## Volume per atom and density of crystals that contain selenium

Below are 17 crystals that contain selenium. We calculated their volume per atom and density with PET-OMat-S, using UPET. The mean atomic mass is not a calculated result. It follows from the formula.

```
crystal        structure  mean atomic mass (u)  volume per atom (Å³)  density (g/cm³)
Lu2SeO2            P-3m1                    92                  16.2             9.42
AgAsSe2             R-3m                    85                  21.8             6.48
Zn2SeS             P-4m2                    60                  21.9             4.59
BaLi2Se2          I4/mmm                    62                  23.5             4.38
In2SeS2               C2                    75                  24.2             5.12
Ga2SeS            Pmn2_1                    63                  25.3             4.10
MgSnSe3              R-3                    76                  25.4             4.97
Zn4Te2SeS           P3m1                    78                  25.7             5.07
CdPb4SeS4             Cm                   115                  26.4             7.22
GaAuSe2             P3m1                   106                  26.4             6.67
Li2AlGaTe2Se2         P1                    65                  27.1             4.01
GaSe                Pnnm                    74                  27.4             4.51
Ge4SnTe3Se2         I4mm                    95                  27.5             5.74
SnPb2Se3          I4/mmm                   128                  29.3             7.27
Cd2HgTeSeS            C2                   111                  30.9             5.96
ZnPb2Te2Se          P3m1                   136                  31.3             7.20
Pb4TeSe3            C2/m                   149                  31.3             7.91
```

Compare the density and mean atomic mass columns. Mostly, where the density is higher, the mean atomic mass is higher too. Compare Lu2SeO2 (density 9.42 g/cm³, mean atomic mass 92 u) with ZnPb2Te2Se (density 7.20 g/cm³, mean atomic mass 136 u). Lu2SeO2 has the higher density, yet the lower mean atomic mass. ZnPb2Te2Se is less dense than Lu2SeO2 because its atoms take up more room (31.3 Å³ against 16.2 Å³). This outweighs their higher mass. Density is mean atomic mass divided by volume per atom. Group the crystals by whether they contain lead. The 4 that do have a mean density of 7.40 g/cm³. Those that do not have a mean of 5.46 g/cm³. Lu2SeO2 has the highest density in the table, with 9.42 g/cm³. Li2AlGaTe2Se2 has the lowest density, with 4.01 g/cm³.